### Formation energy, lattice parameter c, mean nearest-neighbour distance and band gap of crystals of space group I-4

This table covers 12 crystals of space group I-4. Its columns give the formation energy, lattice parameter c, mean nearest-neighbour distance and band gap. The numbers come from BEEF-vdW calculations run in VASP.

```
crystal      formation energy (eV/atom)   c (Å)  mean nearest-neighbour distance (Å)  band gap (eV)
MgCdPb2P4                        -0.012  12.107                                 2.59           0.00
ZnCu2GeTe4                       -0.191  12.235                                 2.63           0.00
AlAgPbTe4                        -0.197  12.226                                 2.74           0.00
MgBeGe2As4                       -0.178  11.382                                 2.39           0.50
MgCuAgSiSe4                      -0.512  11.582                                 2.43           0.67
MgCdSn2P4                        -0.225  11.684                                 2.56           0.82
ZrAlAgTe4                        -0.416  12.169                                 2.71           0.94
MgCdGe2P4                        -0.221  10.879                                 2.42           1.21
MgBeSi2As4                       -0.202  11.023                                 2.38           1.25
MgCdSi2P4                        -0.331  10.418                                 2.34           1.71
HfGe2SnO8                        -2.087  10.829                                 1.85           2.14
ZnBeGe2N4                        -0.332   8.756                                 1.86           2.30
```

The mean nearest-neighbour distance and the lattice parameter c tend to move together. Where the mean nearest-neighbour distance is larger, the lattice parameter c is usually larger too. A few crystals may not follow this. The trend has exceptions, and AlAgPbTe4 and ZnCu2GeTe4 are one example. AlAgPbTe4 has a larger mean nearest-neighbour distance than ZnCu2GeTe4 (2.74 Å versus 2.63 Å). Still, the lattice parameter c of AlAgPbTe4 is smaller (12.226 Å versus 12.235 Å). Now split the table into two groups. 3 crystals contain tellurium. Their mean lattice parameter c is 12.210 Å. The remaining crystals have a mean lattice parameter c of 10.962 Å. Let us start with the lattice parameter c. ZnCu2GeTe4 has the largest lattice parameter c in the table, at 12.235 Å. ZnBeGe2N4 has the smallest, at 8.756 Å.